The minimum direct gaps shown for the following 7 crystals that contain nitrogen were obtained by calculation, with HSE03 as the method and the unnamed code as the code. Before these calculations, all structures were relaxed with rVV10. Mean atomic masses are derived from the formulas and are not outputs of the calculations.

```
crystal           minimum direct gap (eV)  mean atomic mass (u)
GaB3As2N2 (Pmm2)                     1.72                    35
Al2PN (P-6m2)                        0.45                    25
GaB3P2N2 (Pmm2)                      1.95                    24
AlBN2 (Amm2)                         3.75                    16
AlB5N6 (P-62m)                       4.86                    14
BN (P6_3/mmc)                        4.69                    12
BN (Fmm2)                            5.63                    12
```

Of all entries, Al2PN shows the smallest minimum direct gap, 0.45 eV, while BN (Fmm2) shows the largest, 5.63 eV. On the whole, the minimum direct gap and the mean atomic mass move in opposite directions: a larger minimum direct gap mostly goes with a lower mean atomic mass. For GaB3As2N2 and Al2PN, the relation is reversed. The minimum direct gap of GaB3As2N2 is larger (1.72 eV against 0.45 eV), but its mean atomic mass is higher (35 u against 25 u).